**Calculated substitution energy and gap between filled and empty levels of nitrogen-doped crystals that contain oxygen**

Listed below are 10 nitrogen-doped crystals that contain oxygen with their substitution energy and gap between filled and empty levels. All values were calculated with r2SCAN in the unnamed code.

| crystal | crystal structure | defect | substitution energy (eV) | gap between filled and empty levels (eV) |
|---|---|---|---|---|
| SiO2 | P6_322 | N-doped, cell of 36 atoms | 5.682 | 0.000 |
| La2MgHfO6 | P2_1/c | N-doped, cell of 40 atoms | 5.558 | 1.291 |
| InGaZnO4 | R3m | N-doped, cell of 28 atoms | 5.335 | 0.000 |
| Sr2TaGaO6 | I4/m | N-doped, cell of 30 atoms | 5.291 | 0.605 |
| ZrO2 | Pca2_1 | N-doped, cell of 24 atoms | 5.284 | 1.657 |
| CaFe2Si4O12 | C2 | N-doped, cell of 38 atoms | 4.664 | 1.062 |
| SnO2 | P4_2/mnm | N-doped, cell of 48 atoms | 4.586 | 1.806 |
| MnHO2 | P2_1/c | N-doped, cell of 32 atoms | 3.253 | 0.633 |
| Cu2O | Pn-3m | N-doped, cell of 24 atoms | 2.619 | 0.000 |
| InCu7O4 | C2/m | N-doped, cell of 36 atoms | 2.455 | 0.000 |

For N-doped CaFe2Si4O12 and N-doped SnO2, the substitution energy is nearly the same, 4.664 eV against 4.586 eV. Their gaps between filled and empty levels, however, are clearly different, 1.062 eV against 1.806 eV. In this table, the gap between filled and empty levels does not follow the substitution energy in any clear way.

Neutral defects were assumed throughout, with energies referred to exchange of atoms with the pure elements.